# Calculated phonon-limited resistivity at 300 K and density of crystals that contain carbon

All values in the table were calculated with r2SCAN using the unnamed code. They cover the phonon-limited resistivity at 300 K and density of 13 crystals that contain carbon.

| crystal | resistivity from phonons at 300 K (μΩ cm) | density (g/cm³) |
|---|---|---|
| Zr6C5 (C2/m) | 20.5 | 6.39 |
| NbAlWC (P6_3mc) | 18.7 | 9.49 |
| Zr4CN3 (Pm-3m) | 16.1 | 7.07 |
| V3CN2 (Amm2) | 26.3 | 5.69 |
| Ti3TaC4 (Pm-3m) | 14.2 | 7.44 |
| V2GaC (R-3m) | 24.6 | 6.40 |
| HfTaNbC3 (Imm2) | 21.7 | 11.69 |
| Nb2W2CN3 (P3m1) | 19.6 | 11.95 |
| NbW2CN2 (P-6m2) | 17.4 | 13.26 |
| Ti4AlInC2 (P-6m2) | 11.9 | 5.14 |
| ZrAlWC (P6_3mc) | 41.4 | 8.74 |
| ZrHfCN (R3m) | 12.1 | 9.97 |
| TaMoC2 (P-6) | 84.8 | 10.85 |

There is no clear relation between density and phonon-limited resistivity at 300 K in this table. The 4 crystals that contain niobium have a mean density of 11.60 g/cm³. For the others, the mean is 7.52 g/cm³.

Synthesisability is outside the scope of these calculations, and some entries are hypothetical.